The following values of shear modulus, basal-plane lattice thermal conductivity at 300 K and bulk modulus were calculated for 6 crystals of space group R3m with r2SCAN, using VASP.

| crystal | shear modulus (GPa) | basal-plane lattice thermal conductivity at 300 K (W/(m K)) | bulk modulus (GPa) |
|---|---|---|---|
| GaAlAs2 | 45.9 | 45 | 74.34 |
| GaAlP2 | 55.2 | 60 | 89.76 |
| MgTe | 13.6 | 15 | 37.86 |
| AlN | 134.2 | 252 | 212.49 |
| InAlSb2 | 27.1 | 20 | 48.75 |
| GaAlSb2 | 32.6 | 41 | 54.63 |

Without exception, ranking the crystals by the bulk modulus gives the same sequence as ranking them by the basal-plane lattice thermal conductivity at 300 K. The basal-plane lattice thermal conductivity at 300 K ranges from 15 W/(m K) for MgTe to 252 W/(m K) for AlN. In the series GaAlP2 60 W/(m K), GaAlAs2 45 W/(m K), GaAlSb2 41 W/(m K), one element is replaced by the next one down its group, and the basal-plane lattice thermal conductivity at 300 K falls at each step.